### Calculated formation energy and effective electron mass of crystals that contain hafnium

In GPAW, with PBEsol, the formation energy and effective electron mass were calculated for 10 crystals that contain hafnium, and the table reports the results.

| crystal | formation energy (eV/atom) | electron mass (mₑ) |
|---|---|---|
| HfTiO4 (P2_1) | −3.2771 | 1.90 |
| Hf2TiO6 (P-3m1) | −3.2745 | 1.83 |
| ZrHf3O8 (P-4m2) | −3.5244 | 0.90 |
| BaZrHfSnO6 (Fmm2) | −2.9485 | 0.79 |
| HfGeO4 (Pc) | −2.6179 | 0.55 |
| KYHf2S6 (Amm2) | −1.5480 | 0.47 |
| HfSi2GeO8 (Pmmm) | −2.4853 | 0.43 |
| Ca2HfSnO6 (P4mm) | −2.7537 | 0.42 |
| HfSnPb4Sb2O13 (Cm) | −1.7597 | 0.31 |
| HfCd2SnO6 (R3) | −2.0130 | 0.26 |

In general, a larger effective electron mass goes with a lower formation energy in this table. An exception is KYHf2S6 against Ca2HfSnO6: KYHf2S6 has the larger effective electron mass of the two (0.47 mₑ against 0.42 mₑ), yet its formation energy of −1.5480 eV/atom is higher than that of Ca2HfSnO6 (−2.7537 eV/atom). The formation energy ranges from −3.5244 eV/atom for ZrHf3O8 to −1.5480 eV/atom for KYHf2S6.

Some of these crystals exist only on paper, and calculations like these do not tell whether all of them can be made.